To get a feel for how such data can be read, we start from a table of 8 point defects in crystals that contain oxygen. Their outward shift of the neighbours and maximum shift of a host atom were calculated with PET-OMat-S in UPET.

```json
[
  {"crystal": "NbVO5", "crystal structure": "Cc", "defect": "V vacancy, cell of 27 atoms", "mean outward shift of neighbours (Å)": -0.320, "max. shift of a host atom (Å)": 1.376},
  {"crystal": "Sr2GaSbO6", "crystal structure": "P4/mbm", "defect": "O vacancy (next to 1 Ga and 1 Sb), cell of 39 atoms", "mean outward shift of neighbours (Å)": 0.038, "max. shift of a host atom (Å)": 0.179},
  {"crystal": "AlFeAs2O6", "crystal structure": "R3m", "defect": "As-on-Fe antisite, cell of 40 atoms", "mean outward shift of neighbours (Å)": 0.053, "max. shift of a host atom (Å)": 0.107},
  {"crystal": "NiAs2O6", "crystal structure": "P-31m", "defect": "As vacancy, cell of 26 atoms", "mean outward shift of neighbours (Å)": 0.061, "max. shift of a host atom (Å)": 0.131},
  {"crystal": "YScO3", "crystal structure": "R3c", "defect": "Y-on-Sc antisite, cell of 30 atoms", "mean outward shift of neighbours (Å)": 0.099, "max. shift of a host atom (Å)": 0.137},
  {"crystal": "LiCoPO4", "crystal structure": "I-4", "defect": "Co-on-P antisite, cell of 35 atoms", "mean outward shift of neighbours (Å)": 0.199, "max. shift of a host atom (Å)": 0.200},
  {"crystal": "Zn2CdO3", "crystal structure": "P3m1", "defect": "Zn vacancy (site 3 of 4), cell of 47 atoms", "mean outward shift of neighbours (Å)": 0.205, "max. shift of a host atom (Å)": 0.209},
  {"crystal": "In2O3", "crystal structure": "Ia-3", "defect": "In vacancy (site 2 of 2), cell of 39 atoms", "mean outward shift of neighbours (Å)": 0.222, "max. shift of a host atom (Å)": 0.233}
]
```

Of all the crystals listed, the In vacancy in In2O3 has the largest outward shift of the neighbours (0.222 Å) and the V vacancy in NbVO5 the smallest (-0.320 Å). Knowing the maximum shift of a host atom of a crystal in this table does not tell us much about its outward shift of the neighbours, since the two show no clear relation here.